## Calculated minimum direct gap, ionisation energy and electron affinity for a set of films that contain sulfur

The table lists minimum direct gap, ionisation energy and electron affinity for 14 films that contain sulfur, calculated at the HSE06 level with VASP. The calculations use structures previously relaxed with PBE.

| crystal | crystal structure | film | minimum direct gap (eV) | ionisation energy (eV) | electron affinity (eV) |
|---|---|---|---|---|---|
| CdSO4(100) | Pmn2_1 | 13.2 Å | 4.95 | 8.91 | 4.271 |
| Li2S(110) | antifluorite | 6.1 Å | 4.31 | 6.05 | 1.906 |
| Mg2SeS(11-20) | P3m1 | 10.3 Å | 3.90 | 6.89 | 2.999 |
| ZnS(11-20) | R3m | 5.8 Å | 3.81 | 6.90 | 3.081 |
| CsGaS2(001) | C2/c | 8.3 Å | 3.61 | 5.94 | 2.324 |
| KYS2(11-20) | R-3m | 8.1 Å | 3.54 | 5.34 | 1.800 |
| ZnAlInS4(11-20) | R3m | 4.0 Å | 2.70 | 6.58 | 3.879 |
| Cu3AuSO(11-20) | R3m | 6.6 Å | 2.24 | 5.98 | 3.783 |
| CdHgS2(11-20) | R3m | 6.3 Å | 2.17 | 6.35 | 4.182 |
| Ge3TeSeS(010) | Cm | 4.0 Å | 1.74 | 5.44 | 3.805 |
| Hg3TeSeS(11-20) | P3m1 | 8.9 Å | 1.34 | 5.78 | 4.440 |
| InCuSeS(11-20) | R3m | 8.0 Å | 1.22 | 5.45 | 4.224 |
| Hg2SeS(10-10) | P6_3mc | 11.3 Å | 0.92 | 5.93 | 5.014 |
| Pb4SeS3(11-20) | R-3m | 10.7 Å | 0.71 | 4.80 | 4.083 |

Where the ionisation energy is higher, the minimum direct gap is usually larger too. Hg2SeS(10-10) and KYS2(11-20) run against this trend. The ionisation energy of Hg2SeS(10-10) is higher (5.93 eV against 5.34 eV), but its minimum direct gap is smaller (0.92 eV against 3.54 eV). CdHgS2(11-20) likewise departs from the trend relative to CsGaS2(001), combining a higher ionisation energy (6.35 eV vs. 5.94 eV) with a smaller minimum direct gap (2.17 eV vs. 3.61 eV). The minimum direct gap ranges from 0.71 eV for Pb4SeS3(11-20) to 4.95 eV for CdSO4(100). Averaged over the 6 crystals that contain selenium, the minimum direct gap is 1.64 eV. The remaining crystals average 3.42 eV. Despite similar ionisation energies, 5.94 eV and 5.93 eV, the minimum direct gap of CsGaS2(001) (3.61 eV) differs clearly from that of Hg2SeS(10-10) (0.92 eV).